We calculate the formation energy and maximum atomic spin moment of 8 crystals that contain manganese with PBE+U, using VASP 6.6.1, and collect the values in the table below.

```
crystal	structure	formation energy (eV/atom)	max. spin moment of an atom (μB)
Mn2Fe3O8	Cmce	-1.599	4.25
TiMn3Ag2O8	Cmc2_1	-1.832	3.94
Na2Mn3InO8	R-3m	-1.918	3.57
Li6Mn2O7	C2/m	-2.122	3.05
MnPb2B2O6	P2_1/c	-2.221	4.61
Ca2MnMoO6	R-3m	-2.559	4.54
La2MnCoO6	P2_1/c	-2.857	3.29
CsKMnF5	C2/m	-2.959	3.84
```

The formation energy ranges from -2.959 eV/atom for CsKMnF5 to -1.599 eV/atom for Mn2Fe3O8. Across these crystals, knowing the formation energy tells little about the maximum atomic spin moment.